Films that contain tellurium: ionisation energy, band gap and electron affinity

Below, ionisation energy, band gap and electron affinity for 8 films that contain tellurium. All of it was calculated in GPAW 26.7.0 at the PBEsol+D3 level. The crystal structures were relaxed beforehand with r2SCAN, a different method from the one used here.

| crystal | crystal structure | film | ionisation energy (eV) | band gap (eV) | electron affinity (eV) |
|---|---|---|---|---|---|
| HgZnTe2(11-20) | R3m | 11.1 Å | 5.07 | 0.893 | 4.18 |
| Mg5Te3Se2(100) | C2/m | 13.7 Å | 5.21 | 1.214 | 3.99 |
| ZnHgTeSe(11-20) | R3m | 4.3 Å | 5.42 | 1.930 | 3.49 |
| MgCd2Te2Se(11-20) | P3m1 | 6.7 Å | 5.51 | 1.820 | 3.69 |
| ZnHgTeS(11-20) | P3m1 | 8.6 Å | 5.58 | 1.209 | 4.37 |
| BeCd4Te3Se2(010) | Cm | 4.3 Å | 5.64 | 2.336 | 3.30 |
| MgTe(10-10) | wurtzite | 15.8 Å | 5.82 | 2.389 | 3.44 |
| Cs2TeCl6(111) | Fm-3m | 18.1 Å | 6.09 | 2.666 | 3.42 |

As the band gap goes up, the electron affinity mostly goes down. Compare ZnHgTeS(11-20) and HgZnTe2(11-20). The band gap of ZnHgTeS(11-20) is larger (1.209 eV against 0.893 eV), but its electron affinity is larger (4.37 eV against 4.18 eV). For the 3 crystals that contain zinc, the mean band gap comes to 1.344 eV. The others average 2.085 eV.